Below are lattice parameter a, density and formation energy of 15 crystals of space group P-6m2 that contain boron. None of the values is measured. They were computed in UPET with PET-OMat-S. The formula determines the mean atomic mass. No calculation was involved.

| crystal | mean atomic mass (u) | a (Å) | density (g/cm³) | formation energy (eV/atom) |
|---|---|---|---|---|
| Cd3Ge3B2C2 | 60 | 3.5996 | 6.3 | 0.8790 |
| Nb4BP2N | 57 | 3.3249 | 6.8 | -0.8361 |
| InB3N4 | 25 | 3.2361 | 4.0 | 0.5632 |
| ZrWB4 | 53 | 3.0680 | 8.7 | -0.4717 |
| WMoB4 | 54 | 3.0166 | 9.7 | -0.3821 |
| VWB4 | 46 | 2.9775 | 8.7 | -0.4693 |
| CrWB4 | 47 | 2.9672 | 9.0 | -0.3573 |
| CrMoB4 | 32 | 2.9664 | 6.2 | -0.4122 |
| MgBC | 16 | 2.8610 | 3.0 | 0.0014 |
| InBC | 46 | 2.8539 | 6.1 | 0.4092 |
| VBC | 25 | 2.7782 | 5.3 | -0.1701 |
| RuBC | 41 | 2.7503 | 7.7 | 0.5323 |
| CoBC | 27 | 2.7263 | 5.9 | 0.2803 |
| ZnBC | 29 | 2.7210 | 4.9 | 0.2673 |
| SiBC | 17 | 2.7100 | 2.8 | 0.4696 |

The largest lattice parameter a belongs to Cd3Ge3B2C2, at 3.5996 Å. The smallest belongs to SiBC, at 2.7100 Å. The trend is positive. A higher mean atomic mass usually comes with a larger lattice parameter a. The trend fails for InBC and InB3N4. By mean atomic mass, InBC is ahead: 46 u against 25 u. By lattice parameter a, the result is smaller for InBC: 2.8539 Å against 3.2361 Å.